## Crystals of two elements: volume per atom and density

The following data cover 9 crystals of two elements. Their volume per atom and density were calculated with PBE, using the unnamed code. Mean atomic masses are taken from the formulae and do not come from the calculations.

| crystal | structure | volume per atom (Å³) | mean atomic mass (u) | density (g/cm³) |
|---|---|---|---|---|
| Zr3Cd2 | P4/mmm | 32.6 | 99.7 | 5.07 |
| RuSn3 | Cu3Au type | 21.9 | 114.3 | 8.67 |
| Ta3Si2 | R-3m | 17.5 | 119.8 | 11.36 |
| BAs3 | Cu3Au type | 16.9 | 58.9 | 5.80 |
| NbCl | P4/mmm | 16.4 | 64.2 | 6.50 |
| Ga2Pt | cubic Laves | 16.4 | 111.5 | 11.29 |
| Be2Si | I4_1/amd | 11.2 | 15.4 | 2.27 |
| Hf2H5 | P-3m1 | 10.5 | 51.7 | 8.15 |
| CrO2 | rutile | 9.6 | 28.0 | 4.83 |

The volume per atom ranges from 9.6 Å³ for CrO2 to 32.6 Å³ for Zr3Cd2. Crystals with a higher mean atomic mass tend to have a larger volume per atom as well. Compare Ta3Si2 with Zr3Cd2: the mean atomic mass is 119.8 u for Ta3Si2 and 99.7 u for Zr3Cd2, so higher for Ta3Si2, whereas the volume per atom of Ta3Si2, 17.5 Å³, is smaller than that of Zr3Cd2, 32.6 Å³.